This table holds surface energy and mean nearest-neighbour distance of 9 films that contain oxygen, all worked out by calculation in MACE with MACE-MPA-0.

| crystal | crystal structure | film | surface energy (J/m²) | mean nearest-neighbour distance (Å) |
|---|---|---|---|---|
| Sr2CuO3(001) | Immm | 12.7 Å | 0.51 | 2.152 |
| V2Cd2O7(110) | C2/m | 5.5 Å | 0.31 | 1.828 |
| Y2HfSiO7(010) | Cm | 9.2 Å | 1.18 | 1.865 |
| MgSnO2(010) | P2_1/m | 3.5 Å | 0.66 | 2.024 |
| LaScO3(001) | Pnma | 5.7 Å | 1.10 | 2.093 |
| ScAlO3(11-20) | R-3 | 10.2 Å | 1.36 | 1.910 |
| LaLuO3(100) | Pnma | 6.0 Å | 1.06 | 2.164 |
| ThHfSi2O8(100) | I-4m2 | 6.9 Å | 0.73 | 1.745 |
| LaAlO3(11-20) | R-3c | 5.4 Å | 1.02 | 1.954 |

Of the crystals listed, LaLuO3(100) has the largest mean nearest-neighbour distance (2.164 Å). The smallest belongs to ThHfSi2O8(100) (1.745 Å). Knowing the mean nearest-neighbour distance of a crystal in this table says little about its surface energy. The mean nearest-neighbour distance hardly differs between Sr2CuO3(001) and LaLuO3(100), 2.152 Å and 2.164 Å. Their surface energy does: 0.51 J/m² and 1.06 J/m².